Calculated change in volume per atom and distance to the site's neighbours for point defects in crystals that contain niobium

For 21 point defects in crystals that contain niobium, the change in volume per atom and distance to the site's neighbours given below were obtained from PET-OMAD-S calculations performed in UPET.

| crystal | crystal structure | defect | change in volume (%) | mean distance to neighbours (Å) |
|---|---|---|---|---|
| Nb3In | Pm-3n | Hf-doped, cell of 32 atoms | 0.62 | 3.086 |
| Nb2AlC | P6_3/mmc | Pb-doped, cell of 32 atoms | 1.60 | 3.021 |
| Nb3Sb | P4_2/mmc | 8.33% Ti, −1.6% biaxial strain in the (001) plane | -0.41 | 3.007 |
| Nb2GaC | P6_3/mmc | Zn-doped, cell of 32 atoms | -0.02 | 2.967 |
| Nb | bcc | 12.5% Ba | 6.55 | 2.896 |
| TaNb2MoAs8 | Cm | 4.17% Al | -0.02 | 2.795 |
| Nb4FeSi | P4/mcc | Sn-doped, cell of 24 atoms | 2.90 | 2.762 |
| Nb3Ga2 | P4/mbm | Ta-doped, cell of 30 atoms | -0.07 | 2.707 |
| ZrNbSi2 | Pmc2_1 | 25% Sc | -0.25 | 2.691 |
| Nb2PC | P6_3/mmc | As-doped, cell of 32 atoms | 0.70 | 2.619 |
| TiNbSi4 | Amm2 | 5% Ge | 0.58 | 2.617 |
| TaNbAsP | Imm2 | Si-doped, cell of 36 atoms | -0.19 | 2.574 |
| TaNbMo4P6 | Cm | As-doped, cell of 24 atoms | 0.94 | 2.530 |
| TaNb3N4 | Pmm2 | 16.7% Sb | 3.49 | 2.380 |
| NbN | NiAs type | 5.56% P | 2.90 | 2.341 |
| TiTa2NbC4 | P2/m | 12.5% B | 1.04 | 2.231 |
| TaNb4N5 | P-6m2 | 20% C | 1.16 | 2.220 |
| TaNb2V3N6 | P-6m2 | 5.56% C | 0.30 | 2.190 |
| Nb4N3 | I4/mmm | C-doped, cell of 35 atoms | 0.40 | 2.154 |
| Nb8N5 | Cmmm | W-doped, cell of 26 atoms | -0.67 | 2.126 |
| Nb3C2I | P-3m1 | 8.33% W | -0.60 | 2.104 |

The smallest change in volume per atom in the table is that of W-doped Nb8N5 (-0.67 %), and the largest change in volume per atom is that of Nb with 12.5% Ba (6.55 %). In this set, change in volume per atom and distance to the site's neighbours do not appear to be related in any clear way.